This table gives calculated band gap, mean nearest-neighbour distance and density for 9 crystals that contain silicon. The calculations used AM05 and were run in Quantum ESPRESSO 7.5. No calculation is involved in the mean atomic mass, which is obtained from the formula of each crystal.

```
crystal  structure  band gap (eV)  mean nearest-neighbour distance (Å)  mean atomic mass (u)  density (g/cm³)
Si3N4        Fd-3m            3.2                                 1.81                 20.04            3.999
MoSiC2       P-4m2            0.0                                 1.93                 37.01            5.299
TiSiC2       P-4m2            0.4                                 1.94                 24.99            3.562
HfSiC2       P-4m2            0.0                                 1.99                 57.65            7.351
Si3P4        I-43d            0.0                                 2.27                 29.74            2.737
Si3As4       I-43d            0.0                                 2.40                 54.85            4.423
IrRuSi2     P4/mmm            0.0                                 2.54                 87.36           11.430
TiPtSi2       Pmmm            0.0                                 2.60                 74.78            8.982
TiPdSi2       Pmmm            0.0                                 2.64                 52.61            6.347
```

Values of the mean nearest-neighbour distance extend from 2.64 Å in the case of TiPdSi2 to 1.81 Å in the case of Si3N4. There is a general tendency for the mean atomic mass to be higher when the mean nearest-neighbour distance is larger. The tendency does not hold for TiPdSi2 and HfSiC2: TiPdSi2 has the larger mean nearest-neighbour distance of the two, 2.64 Å against 1.99 Å, but its mean atomic mass, 52.61 u, is lower than that of HfSiC2, 57.65 u.

With AM05, calculated band gaps tend to fall below the measured values.